For 14 crystals of space group P-6m2, the table reports the transverse speed of sound and mean nearest-neighbour distance, computed at the HSE06 level in the unnamed plane-wave code.

| crystal | transverse speed of sound (km/s) | mean nearest-neighbour distance (Å) |
|---|---|---|
| Sr2NiCuSb2 | 2.223 | 2.8301 |
| BaSrO2 | 2.547 | 2.6313 |
| Sr2NiCuAs2 | 2.568 | 2.6741 |
| TaRuGe | 2.787 | 2.5887 |
| VRuGe | 2.829 | 2.5176 |
| Sr2NiCuP2 | 2.953 | 2.5940 |
| RuMoGe | 3.127 | 2.5496 |
| NbRuGe | 3.193 | 2.5886 |
| LaAlGa | 3.256 | 2.8037 |
| Ta3WN4 | 3.922 | 2.2019 |
| Ta3MoN4 | 4.128 | 2.2015 |
| CrMoP2 | 5.054 | 2.3536 |
| Ti3MoN4 | 5.595 | 2.1234 |
| V3MoN4 | 6.368 | 2.0628 |

Values of the transverse speed of sound lie between 2.223 km/s, for Sr2NiCuSb2, and 6.368 km/s, for V3MoN4. The mean nearest-neighbour distance and the transverse speed of sound broadly move in opposite directions: where the mean nearest-neighbour distance is larger, the transverse speed of sound is usually lower. One case that departs from this is LaAlGa, whose mean nearest-neighbour distance of 2.8037 Å exceeds the 2.5887 Å of TaRuGe, while its transverse speed of sound of 3.256 km/s is higher than the 2.787 km/s of TaRuGe.